## Volume per atom and density of crystals that contain zinc from calculation

The table below collects the calculated volume per atom and density of 13 crystals that contain zinc, obtained with r2SCAN+D3(BJ) in VASP 6.6.1. Unlike the other columns, the mean atomic mass comes from the formula, not from the calculations.

<table>
<tr><th>crystal</th><th>structure</th><th>volume per atom (Å³)</th><th>density (g/cm³)</th><th>mean atomic mass (u)</th></tr>
<tr><td>ZnGeH6</td><td>R-3</td><td>10.004</td><td>2.99</td><td>18</td></tr>
<tr><td>ZnCN2</td><td>R-3m</td><td>10.502</td><td>4.17</td><td>26</td></tr>
<tr><td>ZnSiN2</td><td>P-6m2</td><td>11.398</td><td>4.42</td><td>30</td></tr>
<tr><td>HfZnGa2O6</td><td>P-6m2</td><td>11.455</td><td>6.95</td><td>48</td></tr>
<tr><td>ZnCd2SnO4</td><td>Pm</td><td>14.664</td><td>6.69</td><td>59</td></tr>
<tr><td>Mg4ZnHgAs4</td><td>P3m1</td><td>20.384</td><td>5.40</td><td>66</td></tr>
<tr><td>Mg2ZnP2</td><td>I4/mmm</td><td>20.560</td><td>2.84</td><td>35</td></tr>
<tr><td>Zn2In2S5</td><td>R3m</td><td>21.740</td><td>4.42</td><td>58</td></tr>
<tr><td>Zn4Te3Se</td><td>Pmm2</td><td>26.518</td><td>5.66</td><td>90</td></tr>
<tr><td>ZnTeCl</td><td>Pmma</td><td>26.814</td><td>4.72</td><td>76</td></tr>
<tr><td>RbZn2AsSe</td><td>I-4m2</td><td>27.952</td><td>4.40</td><td>74</td></tr>
<tr><td>ZnTe</td><td>zinc blende</td><td>28.058</td><td>5.71</td><td>96</td></tr>
<tr><td>ZnTe</td><td>wurtzite</td><td>28.085</td><td>5.71</td><td>96</td></tr>
</table>

In general, a higher mean atomic mass goes together with a larger volume per atom, though not in every case. For ZnCd2SnO4, the mean atomic mass of 59 u exceeds the 35 u of Mg2ZnP2, yet its volume per atom is smaller, 14.664 Å³ against 20.560 Å³, contrary to the trend. Averaged over the 4 crystals that contain tellurium, the volume per atom comes to 27.369 Å³, while the others average 16.518 Å³. The volume per atom ranges from 10.004 Å³ for ZnGeH6 to 28.085 Å³ for ZnTe (wurtzite).